Each of the 8 crystals of space group P4_2/mnm in this table has its elastic constant C44, shear modulus and mean nearest-neighbour distance given, calculated with SevenNet-l3i5 in SevenNet.

| crystal | C44 (GPa) | shear modulus (GPa) | mean nearest-neighbour distance (Å) |
|---|---|---|---|
| LuPd4P2 | 28 | 23 | 2.4522 |
| ZnBi2O6 | 43 | 47 | 2.1162 |
| Al3Co | 45 | 39 | 2.3548 |
| Zn3Co | 46 | 34 | 2.3854 |
| MgBi2O6 | 50 | 52 | 2.1144 |
| Ta2CdO6 | 53 | 70 | 2.0333 |
| Ta2ZnO6 | 70 | 76 | 2.0092 |
| LuCo4P2 | 88 | 70 | 2.3339 |

Crystals with a larger mean nearest-neighbour distance mostly have a lower shear modulus. MgBi2O6 and LuCo4P2 are one counterexample. The mean nearest-neighbour distance of LuCo4P2 (2.3339 Å) is larger than that of MgBi2O6 (2.1144 Å), but the shear modulus of LuCo4P2 (70 GPa) is higher than that of MgBi2O6 (52 GPa). The mean nearest-neighbour distance ranges from 2.0092 Å for Ta2ZnO6 up to 2.4522 Å for LuPd4P2.